## Crystals that contain oxygen: effective electron mass, elastic constant C11, bulk modulus and volume per atom

Below are the effective electron mass, elastic constant C11, bulk modulus and volume per atom of 9 crystals that contain oxygen. Each value was computed with LAK in VASP.

| crystal | structure | electron mass (mₑ) | C11 (GPa) | bulk modulus (GPa) | volume per atom (Å³) |
|---|---|---|---|---|---|
| BaSnO3 | cubic perovskite | 0.2 | 280 | 157 | 14.5 |
| SrSnO3 | cubic perovskite | 0.2 | 313 | 168 | 13.6 |
| TiGeO3 | cubic perovskite | 0.3 | 322 | 187 | 11.9 |
| MgO | rock salt | 0.4 | 316 | 171 | 9.3 |
| BeTeO4 | I-4 | 0.6 | 58 | 25 | 14.9 |
| SrTiO3 | cubic perovskite | 0.6 | 334 | 179 | 12.3 |
| BeSeO4 | I-4 | 0.7 | 75 | 36 | 12.9 |
| ZrO2 | fluorite | 0.9 | 547 | 246 | 11.3 |
| KNbO3 | R3m | 1.1 | 219 | 113 | 13.4 |

As a rule, a higher elastic constant C11 goes with a higher bulk modulus, though not in every case. Compare SrTiO3 (elastic constant C11 334 GPa, bulk modulus 179 GPa) with TiGeO3 (elastic constant C11 322 GPa, bulk modulus 187 GPa). The elastic constant C11 is higher for SrTiO3, but the bulk modulus is lower, contrary to the tendency. The elastic constant C11 is highest for ZrO2 (547 GPa) and lowest for BeTeO4 (58 GPa).